Table of formation energy and mean nearest-neighbour distance for crystals of space group P3m1

Calculations with r2SCAN in VASP gave the formation energy and mean nearest-neighbour distance shown here. The table contains 15 crystals of space group P3m1. The column with the mean atomic mass comes from the formula alone.

```json
[
  {"crystal": "AlGaAsN", "formation energy (eV/atom)": -0.37, "mean atomic mass (u)": 46.41, "mean nearest-neighbour distance (Å)": 2.059},
  {"crystal": "Si3Sn2C", "formation energy (eV/atom)": 0.37, "mean atomic mass (u)": 55.61, "mean nearest-neighbour distance (Å)": 2.216},
  {"crystal": "W4Mo3N7", "formation energy (eV/atom)": -0.29, "mean atomic mass (u)": 80.09, "mean nearest-neighbour distance (Å)": 2.172},
  {"crystal": "ZrSi3C4", "formation energy (eV/atom)": -0.22, "mean atomic mass (u)": 27.94, "mean nearest-neighbour distance (Å)": 1.936},
  {"crystal": "GeSnCO", "formation energy (eV/atom)": 0.13, "mean atomic mass (u)": 54.84, "mean nearest-neighbour distance (Å)": 2.106},
  {"crystal": "Ge11C", "formation energy (eV/atom)": 0.23, "mean atomic mass (u)": 67.58, "mean nearest-neighbour distance (Å)": 2.338},
  {"crystal": "Cd4Pb2Se3S3", "formation energy (eV/atom)": -0.64, "mean atomic mass (u)": 99.76, "mean nearest-neighbour distance (Å)": 2.643},
  {"crystal": "TaW5N6", "formation energy (eV/atom)": -0.24, "mean atomic mass (u)": 98.68, "mean nearest-neighbour distance (Å)": 1.986},
  {"crystal": "NiPt2Rh", "formation energy (eV/atom)": 0.01, "mean atomic mass (u)": 137.94, "mean nearest-neighbour distance (Å)": 2.601},
  {"crystal": "Al2GaSb2N", "formation energy (eV/atom)": 0.03, "mean atomic mass (u)": 63.54, "mean nearest-neighbour distance (Å)": 2.303},
  {"crystal": "CaTiN2", "formation energy (eV/atom)": -1.38, "mean atomic mass (u)": 28.99, "mean nearest-neighbour distance (Å)": 2.146},
  {"crystal": "Ga3SbAs4", "formation energy (eV/atom)": -0.19, "mean atomic mass (u)": 78.83, "mean nearest-neighbour distance (Å)": 2.490},
  {"crystal": "Zn2HgTe2S", "formation energy (eV/atom)": -0.42, "mean atomic mass (u)": 103.10, "mean nearest-neighbour distance (Å)": 2.577},
  {"crystal": "MgCd2Hg3Se6", "formation energy (eV/atom)": -0.61, "mean atomic mass (u)": 110.39, "mean nearest-neighbour distance (Å)": 2.645},
  {"crystal": "Nb2CN", "formation energy (eV/atom)": -0.42, "mean atomic mass (u)": 52.96, "mean nearest-neighbour distance (Å)": 2.044}
]
```

The largest value of the mean nearest-neighbour distance is 2.645 Å, for MgCd2Hg3Se6. The smallest is 1.936 Å, for ZrSi3C4. A higher mean atomic mass tends to go with a larger mean nearest-neighbour distance. The rule does not hold for every pair. TaW5N6 and Si3Sn2C go against this tendency. TaW5N6 has the higher mean atomic mass of the two (98.68 u against 55.61 u). Yet its mean nearest-neighbour distance is smaller (1.986 Å against 2.216 Å).